# Calculated maximum gap near the Fermi level, change in volume per atom and distance to the site's neighbours for point defects in crystals that contain oxygen

Using the unnamed code with r2SCAN, we computed the maximum gap near the Fermi level, change in volume per atom and distance to the site's neighbours of 11 point defects in crystals that contain oxygen. The table gives the values.

| crystal | crystal structure | defect | max. gap near the Fermi level (eV) | change in volume (%) | mean distance to neighbours (Å) |
|---|---|---|---|---|---|
| Ba3ZnN2O | P4/mmm | Si-doped, cell of 28 atoms | 0.64 | 4.96 | 2.17 |
| TiZnO3 | R3c | As-doped, cell of 40 atoms | 0.86 | 5.21 | 2.41 |
| GeNi2O4 | spinel | H-doped, cell of 28 atoms | 1.09 | 0.29 | 1.58 |
| AlAgO2 | Pna2_1 | Ga-doped, cell of 32 atoms | 1.20 | 0.82 | 1.84 |
| LaGaO3 | R-3c | 4.17% P | 1.96 | 3.86 | 2.23 |
| GaInO3 | P6_3/mmc | 7.14% Al | 2.27 | -0.41 | 1.87 |
| Ca2SiO4 | I4/mmm | Sb-doped, cell of 35 atoms | 3.17 | 7.14 | 2.04 |
| AlBiO3 | R3c | 25% Sb | 3.22 | 1.10 | 2.39 |
| MgGeO3 | R-3 | S-doped, cell of 40 atoms | 3.82 | 3.90 | 2.25 |
| La2MgGeO6 | R-3 | Sb-doped, cell of 70 atoms | 3.85 | 2.15 | 2.07 |
| Sc3GaO6 | R-3 | Cd-doped, cell of 40 atoms | 4.46 | 1.81 | 2.22 |

Sorting the crystals by distance to the site's neighbours did not bring the maximum gap near the Fermi level into any clear order.